## Transverse speed of sound and elastic constant C11 of crystals of two elements

Table of transverse speed of sound and elastic constant C11, calculated with PBE+D3(BJ) in CP2K, covering 13 crystals of two elements.

| crystal | transverse speed of sound (km/s) | C11 (GPa) |
|---|---|---|
| Tl2Te5 (I4/m) | 1.4 | 42.6 |
| InBi (zinc blende) | 1.4 | 46.5 |
| Ba3Ge2 (P4_32_12) | 1.7 | 49.6 |
| Ba3Si2 (P4_32_12) | 1.9 | 53.3 |
| Ge3Pb (P3m1) | 2.0 | 74.8 |
| Li3Ag (P6_3/mmc) | 2.1 | 50.6 |
| CdSe (rock salt) | 2.2 | 129.1 |
| BaSi2 (P6/mmm) | 2.2 | 73.5 |
| InP (wurtzite) | 2.6 | 108.7 |
| AlSb (zinc blende) | 2.7 | 81.1 |
| SnP (rock salt) | 2.8 | 179.6 |
| ZnS (wurtzite) | 2.8 | 121.3 |
| AlAs (zinc blende) | 3.3 | 109.5 |

Most crystals with a higher elastic constant C11 have a higher transverse speed of sound too, but the trend is not strict. Against the trend, CdSe has a transverse speed of sound of 2.2 km/s, lower than the 2.7 km/s of AlSb, even though its elastic constant C11 of 129.1 GPa is higher than the 81.1 GPa of AlSb. The highest elastic constant C11 in the table is that of SnP (179.6 GPa), the lowest that of Tl2Te5 (42.6 GPa).